Computed mean nearest-neighbour distance and minimum optical phonon frequency of crystals that contain tantalum

Here are the calculated mean nearest-neighbour distance and minimum optical phonon frequency for 7 crystals that contain tantalum, obtained with PET-OMAD-S in UPET.

```
crystal            mean nearest-neighbour distance (Å)  min. optical phonon at Γ (cm⁻¹)
TaSe4 (P4/mcc)                                   2.559                               87
TiTa2Al8Mo (Imm2)                                2.669                               86
TaGaCu2 (Heusler)                                2.606                              150
TaSi3SnC3 (Pmm2)                                 2.012                             -252
Ta3VS10 (Amm2)                                   2.240                              -54
Ta3B3N8 (P-6)                                    1.686                             -361
TaWC2 (P4/mmm)                                   2.195                              -96
```

Of the crystals in the table, TaGaCu2 has the highest minimum optical phonon frequency, 150 cm⁻¹, and Ta3B3N8 the lowest minimum optical phonon frequency, -361 cm⁻¹. In most cases, the crystal with the higher minimum optical phonon frequency also has the larger mean nearest-neighbour distance. Compare TaSe4 with TiTa2Al8Mo: minimum optical phonon frequency 87 cm⁻¹ against 86 cm⁻¹, mean nearest-neighbour distance 2.559 Å against 2.669 Å. The minimum optical phonon frequency of TaSe4 is higher, and still its mean nearest-neighbour distance is smaller. In the phonon table, negative frequencies stand for imaginary ones. Where one appears, the structure is not stable in this form.